This entry collects surface energy relative to the bulk and H2, electron affinity and minimum direct gap for 7 films with (001) faces that contain germanium. None of the values is measured: I calculated all of them in GPAW 26.7.0 with PBE.

<table>
<tr><th>crystal</th><th>crystal structure</th><th>film</th><th>surface energy against bulk and H2 (J/m²)</th><th>electron affinity (eV)</th><th>minimum direct gap (eV)</th></tr>
<tr><td>Si2Ge(001)</td><td>C2/m</td><td>3.8 Å, H-capped</td><td>0.173</td><td>3.05</td><td>1.980</td></tr>
<tr><td>SiGe2(001)</td><td>Cmcm</td><td>6.6 Å, H-capped</td><td>0.222</td><td>3.80</td><td>0.798</td></tr>
<tr><td>SiGe2Sn(001)</td><td>C2/m</td><td>21.3 Å, H-capped</td><td>0.513</td><td>4.18</td><td>0.402</td></tr>
<tr><td>SiGe(001)</td><td>Pnma</td><td>10.3 Å, H-capped</td><td>0.210</td><td>3.71</td><td>0.713</td></tr>
<tr><td>Ge(001)</td><td>P4_32_12</td><td>7.2 Å, H-capped</td><td>0.479</td><td>3.74</td><td>1.496</td></tr>
<tr><td>SiGe4(001)</td><td>C2/m</td><td>11.0 Å, H-capped</td><td>0.528</td><td>3.58</td><td>1.182</td></tr>
<tr><td>Si3Ge(001)</td><td>C2/m</td><td>13.4 Å, H-capped</td><td>0.495</td><td>3.74</td><td>1.159</td></tr>
</table>

I see a general tendency for the minimum direct gap to be smaller in crystals whose electron affinity is larger. Ge(001) has a larger electron affinity than SiGe(001) (3.74 eV against 3.71 eV), yet its minimum direct gap is larger: 1.496 eV against 0.713 eV.

The electron affinity hardly differs between SiGe(001) (3.71 eV) and Ge(001) (3.74 eV), yet the minimum direct gap does: 0.713 eV against 1.496 eV. The largest electron affinity in the table belongs to SiGe2Sn(001) (4.18 eV), the smallest to Si2Ge(001) (3.05 eV).